The table below lists the band gap and volume per atom of 10 crystals that contain barium, calculated with r2SCAN+D3(BJ)-ATM in the unnamed code.

```
crystal,structure,band gap (eV),volume per atom (Å³)
BaCd2As2,P-3m1,0.8,27.3
BaLiAgGeSe4,I-4,1.1,25.8
Ba6NO3F2,C2/m,0.0,21.5
Ba2ZrO4,I4/mmm,3.6,16.8
Ba4Zr3TiO12,Im-3m,3.1,14.2
Ba2HfTiO6,Amm2,3.3,13.8
Ba2TiSnO6,Amm2,2.9,13.5
BaCaSn2O6,I-42m,2.5,13.3
BaCaNb2O6,P4/mmm,0.0,13.2
BaTiO3,cubic perovskite,2.2,12.7
```

BaCaSn2O6 and BaCaNb2O6 have nearly the same volume per atom, 13.3 Å³ and 13.2 Å³, but clearly different band gaps: 2.5 eV and 0.0 eV. Within this set, the band gap does not follow the volume per atom in any clear way.